### Calculated mean nearest-neighbour distances for a set of crystals of space group P4/mmm

Tabulated are calculated mean nearest-neighbour distances (SevenNet-l3i5, SevenNet) for 9 crystals of space group P4/mmm. The mean atomic mass is not a calculated result but follows from the formula.

```
crystal,mean atomic mass (u),mean nearest-neighbour distance (Å)
TiNbN2,42.20,2.1740
Ca2ZrHfO6,44.59,2.2297
V2MnCo,53.94,2.4889
YCd4PO4,63.35,2.3480
TiPbSO2,63.83,2.2470
Ti2CuRu,65.09,2.6731
ZrSnPb2O6,72.03,2.2447
FePd6Pt,111.18,2.7277
Ta3Ru2,149.00,2.7657
```

Mean nearest-neighbour distance and mean atomic mass tend to increase together across the table. One departure: V2MnCo exceeds ZrSnPb2O6 in mean nearest-neighbour distance (2.4889 Å against 2.2447 Å), while its mean atomic mass of 53.94 u is lower than the 72.03 u of ZrSnPb2O6. The mean nearest-neighbour distance is largest for Ta3Ru2, at 2.7657 Å, and smallest for TiNbN2, at 2.1740 Å.